Band gap and mean nearest-neighbour distance for crystals of space group Cm that contain sulfur

I ran LDA calculations in VASP for 8 crystals of space group Cm that contain sulfur, and the table gives the resulting band gap and mean nearest-neighbour distance. The mean atomic mass is not a result of the calculations. It follows directly from the formula.

```
crystal        band gap (eV)  mean atomic mass (u)  mean nearest-neighbour distance (Å)
Ge2Sb2Se2S3            0.000                 71.43                                 2.57
Pt2TeSeS2              0.000                110.14                                 2.45
Al4Cd2Se5S3            1.588                 58.84                                 2.47
Cs2Hg2Sb2SeS5          1.060                 95.82                                 2.66
Hg7Te5SeS              0.000                153.80                                 2.68
ZnCd2SeS2              0.874                 72.22                                 2.39
Bi3SbTe4S2             0.000                132.32                                 2.89
Al4Cd2Se3S5            1.728                 52.14                                 2.45
```

Ge2Sb2Se2S3 and ZnCd2SeS2 are practically equal in mean atomic mass (71.43 u, 72.22 u) yet differ clearly in band gap (0.000 eV, 0.874 eV). On the whole, the band gap runs against the mean atomic mass: where the mean atomic mass is higher, the band gap is usually smaller. This does not hold for Cs2Hg2Sb2SeS5 and Ge2Sb2Se2S3. Although the mean atomic mass of Cs2Hg2Sb2SeS5 is higher (95.82 u compared with 71.43 u), its band gap is larger (1.060 eV compared with 0.000 eV).